## Notes on films with (11-20) faces: ionisation energy and electron affinity

Calculations with HSE06@PBE in GPAW 26.7.0 give the ionisation energy and electron affinity of 12 films with (11-20) faces. The table collects the results. The structures used here come from an earlier relaxation with PBE.

| crystal | crystal structure | film | ionisation energy (eV) | electron affinity (eV) |
|---|---|---|---|---|
| La2WO6(11-20) | R-3 | 6.4 Å | 6.95 | 2.00 |
| Al2CO(11-20) | P-6m2 | 10.4 Å | 5.88 | 2.56 |
| SiGe(11-20) | wurtzite | 5.9 Å, H-capped | 5.50 | 2.66 |
| Si3Ge(11-20) | R3m | 5.9 Å, H-capped | 5.20 | 3.05 |
| Al2O3(11-20) | R-3 | 4.8 Å | 8.27 | 3.14 |
| MgZnO2(11-20) | P3m1 | 4.9 Å | 7.14 | 3.27 |
| ZnSe(11-20) | wurtzite | 6.1 Å | 6.62 | 3.46 |
| CaCd2As2(11-20) | P-3m1 | 8.9 Å | 4.56 | 3.68 |
| CdHgS2(11-20) | P3m1 | 4.2 Å | 6.57 | 3.84 |
| MgGeN2(11-20) | P3m1 | 9.7 Å | 5.77 | 3.91 |
| MgZnCdO3(11-20) | P3m1 | 8.4 Å | 6.79 | 4.23 |
| AlGaIn2N4(11-20) | P3m1 | 5.1 Å | 6.04 | 4.50 |

At the top of the range lies AlGaIn2N4(11-20), with an electron affinity of 4.50 eV. At the bottom lies La2WO6(11-20), with 2.00 eV. The table gives no sign of a clear link between the ionisation energy and the electron affinity. We may divide the table into two groups. The 3 crystals that contain cadmium have a mean electron affinity of 3.92 eV. The others have one of 3.17 eV.